For 7 sheets that contain tellurium, the minimum direct gap, ionisation energy and electron affinity were calculated with LDA, using VASP, and the results are collected in the following table. Structural relaxation was carried out beforehand, with rev-vdW-DF2.

```
crystal              form  minimum direct gap (eV)  ionisation energy (eV)  electron affinity (eV)
Ge2Bi3SbTe8  single layer                    0.986                    5.31                   4.431
GeBiSbTe4    single layer                    0.927                    5.26                   4.410
GeSnBi4Te8       2 layers                    0.492                    5.13                   4.637
WMoTe4       single layer                    1.101                    5.07                   3.964
SnBiSbTe4        2 layers                    0.384                    5.03                   4.649
MoTe2            4 layers                    1.030                    5.03                   4.234
Ge4Te2SeS        2 layers                    0.655                    4.66                   4.083
```

In general, a larger minimum direct gap goes together with a smaller electron affinity. Compare Ge2Bi3SbTe8 with Ge4Te2SeS. The minimum direct gap is larger for Ge2Bi3SbTe8 (0.986 eV, against 0.655 eV), while the electron affinity of Ge2Bi3SbTe8 is larger (4.431 eV, against 4.083 eV).